This table gives maximum atomic spin moment and maximum gap near the Fermi level for 12 point defects in crystals that contain silicon. The values are not measured. They were calculated with LDA, using CP2K. The crystal structures were relaxed beforehand with a different method, PBE.

```
crystal    crystal structure                                            defect  max. spin moment of an atom (μB)  max. gap near the Fermi level (eV)
Mg2SiO4               spinel                      Mg vacancy, cell of 55 atoms                              0.24                                4.49
Si3N4                  I-43d                        In-doped, cell of 28 atoms                              0.12                                3.60
Mg2SiGeO6                 R3                      Ge vacancy, cell of 39 atoms                              0.59                                3.38
Y2SiGeO7                  Cm                         N-doped, cell of 33 atoms                              0.86                                2.42
Si5GeN8                   Pm                  N interstitial, cell of 43 atoms                              0.47                                1.78
YScSi2O7                  C2                        Fe-doped, cell of 33 atoms                              3.12                                1.38
TiSi2SnO8               Immm                         B-doped, cell of 36 atoms                              0.71                                1.33
ZnSiN2                   R3m        N vacancy (next to 1 Si), cell of 27 atoms                              0.26                                1.12
SiGe3O8                 P2/m                                           3.12% N                              0.82                                1.04
SiC                   P6_3mc        Si vacancy (site 1 of 2), cell of 31 atoms                              0.00                                0.82
Si4GeSnN8                 Pm  N-on-Si antisite (site 4 of 4), cell of 28 atoms                              0.42                                0.29
Si4Ge                   C2/m        Si vacancy (site 2 of 4), cell of 29 atoms                              0.00                                0.20
```

Knowing the maximum atomic spin moment of a crystal in this table does not tell us much about its maximum gap near the Fermi level. Split the table in two groups. The 6 crystals that contain oxygen have a mean maximum atomic spin moment of 1.06 μB, and all others have a mean of 0.21 μB.